# Table of defect formation energy, outward shift of the neighbours and maximum shift of a host atom: point defects in crystals that contain selenium

Calculated values of defect formation energy, outward shift of the neighbours and maximum shift of a host atom follow for 16 point defects in crystals that contain selenium. Method: PET-OMat-S. Program: UPET 0.3.1.

```
crystal       crystal structure                                                                    defect  defect formation energy (eV)  mean outward shift of neighbours (Å)  max. shift of a host atom (Å)
Cd5Se4S                    Imm2                          S-on-Se antisite (site 2 of 2), cell of 30 atoms                        -0.018                                 -0.09                          0.090
MgIn4CdSe8                F-43m                      Se vacancy (next to 1 Cd and 3 In), cell of 27 atoms                         2.079                                  0.70                          1.790
ZnSe                   wurtzite      Se vacancy, +2% biaxial strain in the (0001) plane, cell of 35 atoms                         3.403                                 -0.09                          0.912
In4SeS5                      C2                          Se-on-S antisite (site 3 of 3), cell of 40 atoms                         0.151                                  0.07                          0.113
MgCdSeS                    P3m1                                       Mg-on-Cd antisite, cell of 36 atoms                        -1.391                                 -0.08                          0.082
Mg4Te3Se                     Cm                                              Se vacancy, cell of 31 atoms                         4.083                                 -0.12                          0.718
Mo4Te6SeS                     –  Te-on-Mo antisite (next to 2 Mo, 1 Se and 5 Te), sheet, cell of 24 atoms                         2.874                                  0.21                          1.105
BiSb3Te3Se3                   –        Se-on-Sb antisite (next to 3 Se and 3 Te), sheet, cell of 20 atoms                         1.109                                  0.12                          0.942
InAgSe2                   I-42d                                       In-on-Ag antisite, cell of 32 atoms                         0.296                                  0.06                          0.105
BiSb3Se6                      –                  Bi-on-Sb antisite (site 1 of 3), sheet, cell of 20 atoms                        -0.310                                  0.05                          0.086
Zn2Cd2Se3S                   Pm                          S-on-Se antisite (site 3 of 3), cell of 32 atoms                        -0.011                                 -0.09                          0.094
Cd2SeS                     R-3m                                        S-on-Se antisite, cell of 28 atoms                        -0.074                                 -0.08                          0.083
ZnCdSeS                    P3m1                       Cd vacancy (next to 3 S and 1 Se), cell of 31 atoms                         3.069                                 -0.17                          0.209
Sb2As2Te3Se3                  –                 As-on-Se antisite (next to 1 Sb), sheet, cell of 30 atoms                         0.915                                  0.04                          0.268
Pb4TeSe3                   R-3m                                Se vacancy (site 2 of 2), cell of 31 atoms                         2.207                                 -0.03                          0.198
Cd3HgSe4                    R3m                                       Se-on-Hg antisite, cell of 32 atoms                         1.528                                  0.02                          0.142
```

Of the crystals listed, the Se vacancy in Mg4Te3Se has the highest defect formation energy (4.083 eV). The lowest belongs to the Mg-on-Cd antisite in MgCdSeS (-1.391 eV). Crystals with a larger maximum shift of a host atom mostly have a higher defect formation energy as well. The Se vacancy in MgIn4CdSe8 and the Se vacancy in Mg4Te3Se are an exception. The maximum shift of a host atom of the Se vacancy in MgIn4CdSe8, 1.790 Å, exceeds that of the Se vacancy in Mg4Te3Se, 0.718 Å, yet the defect formation energy of the Se vacancy in MgIn4CdSe8 is lower: 2.079 eV against 4.083 eV. Taking the 5 crystals that contain tellurium, the defect formation energy averages 2.238 eV, against 0.793 eV for the remainder.

Defect energies here are for neutral defects, with atoms exchanged with the pure elements.